For each of 11 crystals that contain phosphorus, the density, volume per atom and bulk modulus were calculated using PBE as implemented in VASP 6.6.1, and the results are collected in the following table.

```
crystal,structure,density (g/cm³),volume per atom (Å³),bulk modulus (GPa)
CsP2,cubic Laves,4.4,24.4,41.39
Al2GaB3P3N3,P31m,3.4,11.8,160.90
GaInAsP,I2_12_12_1,4.8,25.0,60.42
Si3P4,P6_3/m,2.3,21.8,75.93
K2LiP,Cmcm,1.7,29.1,18.00
Al6Sb2AsP3,C2,3.3,24.1,66.36
Al3PN2,Imm2,2.9,13.3,139.08
AlGa2B3P3N3,P31m,3.9,11.9,157.81
Al4PN3,P-43m,2.9,12.8,148.92
In4Sb3P,Pmm2,5.3,33.8,40.80
AlInBiP,Pmm2,5.4,29.3,47.67
```

There is a general tendency for the bulk modulus to decrease as the volume per atom increases. A comparison of GaInAsP and CsP2 runs against this tendency. GaInAsP has the larger volume per atom of the two (25.0 Å³ against 24.4 Å³), while its bulk modulus (60.42 GPa) is higher than that of CsP2 (41.39 GPa).